Computed gap between filled and empty levels and distance to the site's neighbours of platinum-doped crystals

For 9 platinum-doped crystals I ran PBEsol calculations in the unnamed code. The table gives the resulting gap between filled and empty levels and distance to the site's neighbours.

```json
[
  {"crystal": "SiO2", "crystal structure": "P4_12_12", "defect": "Pt-doped, cell of 24 atoms", "gap between filled and empty levels (eV)": 0.106, "mean distance to neighbours (Å)": 1.903},
  {"crystal": "NiSnF6", "crystal structure": "R-3", "defect": "Pt-doped, cell of 32 atoms", "gap between filled and empty levels (eV)": 0.992, "mean distance to neighbours (Å)": 1.964},
  {"crystal": "GeO2", "crystal structure": "P4_2/mnm", "defect": "Pt-doped, cell of 24 atoms", "gap between filled and empty levels (eV)": 1.237, "mean distance to neighbours (Å)": 1.975},
  {"crystal": "Si3N4", "crystal structure": "P31c", "defect": "Pt-doped, cell of 28 atoms", "gap between filled and empty levels (eV)": 0.529, "mean distance to neighbours (Å)": 1.993},
  {"crystal": "Ge3N4", "crystal structure": "P6_3/m", "defect": "Pt-doped, cell of 28 atoms", "gap between filled and empty levels (eV)": 0.437, "mean distance to neighbours (Å)": 2.006},
  {"crystal": "SiC", "crystal structure": "zinc blende", "defect": "Pt-doped, cell of 32 atoms", "gap between filled and empty levels (eV)": 0.000, "mean distance to neighbours (Å)": 2.045},
  {"crystal": "ZnSe", "crystal structure": "wurtzite", "defect": "Pt-doped, cell of 36 atoms", "gap between filled and empty levels (eV)": 0.000, "mean distance to neighbours (Å)": 2.471},
  {"crystal": "GaSb", "crystal structure": "zinc blende", "defect": "Pt-doped, cell of 32 atoms", "gap between filled and empty levels (eV)": 0.000, "mean distance to neighbours (Å)": 2.555},
  {"crystal": "WSi2", "crystal structure": "P6_222", "defect": "Pt-doped, cell of 27 atoms", "gap between filled and empty levels (eV)": 0.000, "mean distance to neighbours (Å)": 2.634}
]
```

The distance to the site's neighbours and the gap between filled and empty levels tend to move in opposite directions here. One exception: Pt-doped GeO2 has a larger distance to the site's neighbours than Pt-doped SiO2, 1.975 Å against 1.903 Å, but its gap between filled and empty levels is larger, 1.237 eV against 0.106 eV. Compare Pt-doped GeO2 and Pt-doped Si3N4: distance to the site's neighbours 1.975 Å and 1.993 Å, nearly equal. Gap between filled and empty levels 1.237 eV and 0.529 eV, clearly apart.